Data on lattice parameters a for crystals of space group R-3m that contain sulfur

Calculations with PW91 in SIESTA gave the lattice parameters a shown here for 7 crystals of space group R-3m that contain sulfur. Mean atomic masses are taken from the formulas, not from the calculations.

```
crystal    a (Å)  mean atomic mass (u)
Pb4SeS3   4.2995                   125
Cd2SeS    3.9733                    84
Hg2SeS    4.0234                   128
In2SN     3.6526                    69
Ir3Sn2S2  5.7783                   125
Pb2SeS    4.3407                   131
Mg6ZnS7   3.7084                    31
```

Of all entries, Ir3Sn2S2 has the largest lattice parameter a, 5.7783 Å, and In2SN the smallest lattice parameter a, 3.6526 Å. Crystals with a larger lattice parameter a tend to have a higher mean atomic mass. Against the trend, Ir3Sn2S2, although its lattice parameter a (5.7783 Å) is larger than that of Hg2SeS (4.0234 Å), has a mean atomic mass of 125 u, which is lower than the 128 u of Hg2SeS. Cd2SeS and Hg2SeS have nearly the same lattice parameter a (3.9733 Å and 4.0234 Å), but their mean atomic mass differs clearly: 84 u and 128 u.